Computed surface energy, ionisation energy and minimum direct gap of films that contain sodium

The table gives surface energy, ionisation energy and minimum direct gap of 9 films that contain sodium. These are calculated values, obtained with LDA in Quantum ESPRESSO.

| crystal | crystal structure | film | surface energy (J/m²) | ionisation energy (eV) | minimum direct gap (eV) |
|---|---|---|---|---|---|
| NaNbO3(11-20) | R3c | 8.1 Å | 1.28 | 7.5 | 2.9 |
| NaYAsBr(11-20) | R3m | 16.5 Å | 0.80 | 4.4 | 1.5 |
| NaSnP(11-20) | P6_3mc | 7.7 Å | 0.67 | 3.9 | 1.0 |
| NaAlSeS(11-20) | R3m | 9.0 Å | 0.62 | 5.0 | 1.8 |
| Na2SO4(010) | Fddd | 7.1 Å | 0.57 | 6.7 | 4.4 |
| NaYF4(11-20) | R-3m | 3.8 Å | 0.55 | 8.3 | 6.5 |
| NaF(001) | rock salt | 6.8 Å | 0.40 | 7.2 | 5.9 |
| NaCNO(11-20) | R3m | 3.5 Å | 0.27 | 6.9 | 5.1 |
| Na2Te(111) | antifluorite | 4.1 Å | 0.25 | 4.4 | 2.2 |

NaYF4(11-20) has the largest minimum direct gap in the table, at 6.5 eV. NaSnP(11-20) has the smallest, at 1.0 eV. Crystals with a larger minimum direct gap mostly have a higher ionisation energy as well. An exception: NaCNO(11-20) has a larger minimum direct gap than NaNbO3(11-20) (5.1 eV, 2.9 eV), but a lower ionisation energy (6.9 eV, 7.5 eV).